Calculated with PBEsol in Quantum ESPRESSO 7.5, the gap between filled and empty levels and defect formation energy of 14 point defects in crystals that contain hydrogen are listed here.

| crystal | crystal structure | defect | gap between filled and empty levels (eV) | defect formation energy (eV) |
|---|---|---|---|---|
| LiHS | Pmc2_1 | S vacancy (site 2 of 2), cell of 23 atoms | 3.44 | 2.26 |
| CrH12IN4Cl2 | C2/m | I-on-Cl antisite, cell of 40 atoms | 1.99 | 1.09 |
| NaBH4 | P4_2/nmc | Na vacancy, cell of 23 atoms | 0.79 | 4.28 |
| Ca2HN | P-3m1 | H vacancy, cell of 35 atoms | 0.21 | 1.06 |
| NaHO | P2_1/m | H vacancy, cell of 23 atoms | 0.16 | 2.93 |
| BaHCl | P4/nmm | H vacancy, cell of 23 atoms | 0.15 | 1.27 |
| LiH | R-3m | Li interstitial, −2.4% biaxial strain in the (111) plane, cell of 55 atoms | 0.00 | 3.65 |
| CuH | wurtzite | H interstitial, cell of 49 atoms | 0.00 | 1.17 |
| CsRb3H4 | Pm-3m | Cs interstitial, cell of 33 atoms | 0.00 | 1.95 |
| BaLiH3 | cubic perovskite | H vacancy, cell of 39 atoms | 0.00 | 1.31 |
| ZnH4SeN2 | P2_1 | Zn-on-Se antisite, cell of 32 atoms | 0.00 | 4.29 |
| K4NiPtH4 | P4/mmm | K interstitial, cell of 31 atoms | 0.00 | 1.66 |
| YHSe | P-6m2 | Li interstitial, cell of 25 atoms | 0.00 | 0.90 |
| Cu4HN | P-42m | N vacancy, +1.2% biaxial strain in the (001) plane, cell of 23 atoms | 0.00 | −1.32 |

Of all entries, the Zn-on-Se antisite in ZnH4SeN2 has the highest defect formation energy (4.29 eV) and the N vacancy in Cu4HN the lowest (−1.32 eV). In these data, defect formation energy does not follow gap between filled and empty levels in any clear way.

The defects carry no charge, and their energies assume exchange of atoms with the pure elements.